For 12 crystals of space group Fm-3m, the mean nearest-neighbour distance, effective electron mass and minimum direct gap were calculated with r2SCAN using VASP, and the results are collected in the following table.

| crystal | mean nearest-neighbour distance (Å) | electron mass (mₑ) | minimum direct gap (eV) |
|---|---|---|---|
| Rb2NaSbCl6 | 2.866 | 0.592 | 3.6 |
| Rb2AgSbCl6 | 2.864 | 0.363 | 2.7 |
| Rb2YAgCl6 | 2.852 | 0.397 | 4.6 |
| Cs2InAgF6 | 2.349 | 0.445 | 2.6 |
| BaCaZr2O6 | 2.254 | 0.522 | 3.8 |
| SrCaZr2O6 | 2.238 | 0.521 | 3.9 |
| NaLaZr2O6 | 2.231 | 2.602 | 3.2 |
| BaCaHf2O6 | 2.230 | 0.502 | 4.2 |
| Sr2ZrHfO6 | 2.228 | 0.504 | 4.1 |
| Sr2ZrSnO6 | 2.215 | 0.385 | 5.0 |
| Sr2YSbO6 | 2.185 | 0.379 | 4.6 |
| ZrTiSn2O6 | 2.145 | 0.262 | 2.1 |

No clear relation between mean nearest-neighbour distance and minimum direct gap appears in this table.